Values of density of states near the Fermi level, change in volume per atom and distance to the site's neighbours for 12 point defects in crystals that contain tungsten. They were calculated in the unnamed code with PBEsol.

```
crystal  crystal structure                                                              defect  DOS within 0.4 eV of the Fermi level (states/eV per atom)  change in volume (%)  mean distance to neighbours (Å)
WB4                   Immm  C-doped, +1.5% biaxial strain in the (001) plane, cell of 40 atoms                                                        0.1                 -0.30                           1.8877
TiWO4                   Cm                                                              25% Nb                                                        0.3                  1.81                           2.0324
Zr2W2C3                R3m                                           V-doped, cell of 28 atoms                                                        0.4                 -0.42                           2.0414
TaWN2                 Pmm2                                          Ti-doped, cell of 32 atoms                                                        0.4                 -0.78                           2.1857
Co3W              P6_3/mmc                                          Nb-doped, cell of 24 atoms                                                        0.8                  0.52                           2.5447
Ti3WSi8               Amm2                                          In-doped, cell of 36 atoms                                                        0.4                  1.64                           2.6292
W3Si5Ge               Fmm2                                          As-doped, cell of 27 atoms                                                        0.2                  0.90                           2.6603
TiW7                  Cmmm                                                            7.14% Ta                                                        0.6                  0.61                           2.7536
W                    Pm-3n                                          Mn-doped, cell of 32 atoms                                                        0.5                 -1.00                           2.7675
Nb3W                  Pmmm                   16.7% Ta, −0.8% biaxial strain in the (100) plane                                                        1.0                 -0.07                           2.7971
TaWMo                 I4mm                                          Ti-doped, cell of 27 atoms                                                        0.5                 -0.50                           2.9375
Ta3WMo2               Amm2                                                              25% Ag                                                        0.8                  0.73                           2.9567
```

The density of states near the Fermi level follows the distance to the site's neighbours in most cases. A larger distance to the site's neighbours tends to mean a higher density of states near the Fermi level. Compare As-doped W3Si5Ge with V-doped Zr2W2C3. As-doped W3Si5Ge has the larger distance to the site's neighbours (2.6603 Å against 2.0414 Å), but its density of states near the Fermi level is lower (0.2 states/eV per atom against 0.4 states/eV per atom). The density of states near the Fermi level of Nb3W with 16.7% Ta is 1.0 states/eV per atom, the highest here. The density of states near the Fermi level of C-doped WB4 is 0.1 states/eV per atom, the lowest here. The distance to the site's neighbours is almost equal for Mn-doped W (2.7675 Å) and Nb3W with 16.7% Ta (2.7971 Å). The density of states near the Fermi level is not: 0.5 states/eV per atom against 1.0 states/eV per atom.